### Computed formation energy and mean nearest-neighbour distance for a set of crystals that contain nitrogen

The table lists the formation energy and mean nearest-neighbour distance of 12 crystals that contain nitrogen, calculated with PBEsol in the unnamed plane-wave code.

```
crystal	structure	formation energy (eV/atom)	mean nearest-neighbour distance (Å)
Sc3GaIn2N6	P3m1	-0.9544	2.0682
Hf3CrMo2N6	P3m1	-0.9712	2.1803
Sc3Ga2N5	Immm	-1.2781	2.1477
ZrTiMo2N4	P4mm	-1.0724	2.1480
VMoN	I4_1md	-0.7284	2.0059
La2BiN	P4/nmm	-1.3041	2.6008
Ta4CrRu3N4	I4mm	-0.7123	2.0926
Al2In3N5	Imm2	-0.5351	1.9744
Nb4VN5	I4/mmm	-1.1508	2.1253
Y3Al2N5	Immm	-1.3188	2.2124
ZrHfTiAlN	Pmma	-1.0418	2.3029
TaAlCN	P3m1	-0.5013	1.9871
```

There is a broad tendency for the mean nearest-neighbour distance to fall as the formation energy rises, with some exceptions. Hf3CrMo2N6 and Nb4VN5 run against this trend. The formation energy of Hf3CrMo2N6 is higher (−0.9712 eV/atom versus −1.1508 eV/atom), while its mean nearest-neighbour distance is larger (2.1803 Å versus 2.1253 Å). The mean nearest-neighbour distance ranges from 1.9744 Å for Al2In3N5 to 2.6008 Å for La2BiN.